## Computed values of minimum direct gap and mean nearest-neighbour distance for crystals of three elements

Listed here are the minimum direct gap and mean nearest-neighbour distance of 11 crystals of three elements, each value calculated with LDA in SIESTA.

| crystal | structure | minimum direct gap (eV) | mean nearest-neighbour distance (Å) |
|---|---|---|---|
| Pb3TeSe2 | C2/c | 0.354 | 3.05 |
| Mo2TeS3 | Imm2 | 0.728 | 2.44 |
| Al4As3P | Amm2 | 1.340 | 2.41 |
| MgPbO2 | P4/nmm | 1.684 | 2.15 |
| Mg3Te2Se | P3m1 | 1.893 | 2.67 |
| AgBiO2 | R-3m | 2.013 | 2.11 |
| BaTiO3 | P4mm | 2.046 | 2.09 |
| CaMg2N2 | P-3m1 | 2.295 | 2.19 |
| Mg3ZnO4 | Pm-3m | 3.638 | 2.10 |
| ZrHf3O8 | Cmmm | 3.652 | 2.06 |
| Li3PO4 | Pnma | 6.017 | 1.68 |

Of the crystals listed, Pb3TeSe2 has the largest mean nearest-neighbour distance (3.05 Å) and Li3PO4 the smallest mean nearest-neighbour distance (1.68 Å). Crystals with a larger minimum direct gap mostly have a smaller mean nearest-neighbour distance. I note Mg3Te2Se and Al4As3P as one departure from the rule. The minimum direct gap of Mg3Te2Se (1.893 eV) is larger than that of Al4As3P (1.340 eV), and still its mean nearest-neighbour distance, 2.67 Å, is larger than 2.41 Å.